Listed below are the maximum gap near the Fermi level and maximum shift of a host atom of 13 point defects in crystals that contain germanium. All values were calculated with PBEsol using Quantum ESPRESSO 7.5.

| crystal | crystal structure | defect | max. gap near the Fermi level (eV) | max. shift of a host atom (Å) |
|---|---|---|---|---|
| GeO2 | Pbcn | O vacancy, cell of 23 atoms | 1.66 | 0.38 |
| Ge3N4 | P31c | O interstitial, cell of 29 atoms | 2.26 | 0.23 |
| Ge2SiN4 | I-42d | Ge vacancy, cell of 27 atoms | 1.80 | 0.13 |
| SiGeN2O | Cm | O interstitial, cell of 31 atoms | 3.58 | 0.51 |
| HfSi4GeN8 | I-4 | Si interstitial, cell of 29 atoms | 0.51 | 1.07 |
| Si2Ge3SnN8 | Pm | N vacancy (site 1 of 8), cell of 27 atoms | 0.66 | 0.23 |
| SiGeS2O2 | C2 | Li interstitial, cell of 25 atoms | 1.24 | 0.29 |
| ZrTi2GeO8 | Pm | O vacancy (site 7 of 8), cell of 23 atoms | 2.54 | 0.24 |
| GeC3 | P-4m2 | Li interstitial, cell of 33 atoms | 1.21 | 0.08 |
| Ba2ZnGe2O7 | P-42_1m | O vacancy (next to 1 Ge), cell of 23 atoms | 2.76 | 0.15 |
| Si2GeO6 | C2 | Si interstitial, cell of 37 atoms | 2.27 | 1.69 |
| Si5GeN8 | I-4 | N vacancy (next to 1 Ge and 2 Si), cell of 27 atoms | 1.25 | 0.35 |
| Ga4GeO8 | C2/m | O vacancy (next to 1 Ga and 2 Ge), cell of 25 atoms | 2.43 | 0.32 |

For these crystals, the maximum shift of a host atom shows no clear dependence on the maximum gap near the Fermi level. The Si interstitial in Si2GeO6 has the largest maximum shift of a host atom of the table, 1.69 Å, and the Li interstitial in GeC3 the smallest, 0.08 Å.